Elastic constant C33, elastic constant C44 and transverse speed of sound for crystals that contain tellurium: calculated values

Here we have 10 crystals that contain tellurium. Their elastic constant C33, elastic constant C44 and transverse speed of sound were computed with SG4, using VASP.

```
crystal     structure  C33 (GPa)  C44 (GPa)  transverse speed of sound (km/s)
Ga2TeSe2       I4_1md         39         18                             1.787
GaHgSbTe          R3m         91         19                             1.726
InCdAsTe          R3m         85         16                             1.785
GaAgHg2Te4      I-42m         56         21                             1.472
Ga3CuP2Te2      P-4m2        103         42                             2.548
Ga2TeS2        I4_1md         51         21                             2.116
TeO3             R-3c        259        165                             4.032
In4GeSb2Te      I-42m         60         25                             1.843
Zn2GaAgTe4      I-42m         65         27                             1.841
AlAgTe2         P-4m2         66         20                             1.672
```

For the elastic constant C44, the extremes are TeO3 (165 GPa) and InCdAsTe (16 GPa). On the whole, the transverse speed of sound follows the elastic constant C44: a crystal with a higher elastic constant C44 usually has a higher transverse speed of sound. Look at GaAgHg2Te4 and Ga2TeSe2 to see that the rule is not strict: GaAgHg2Te4 has a higher elastic constant C44 (21 GPa against 18 GPa), but a lower transverse speed of sound (1.472 km/s against 1.787 km/s).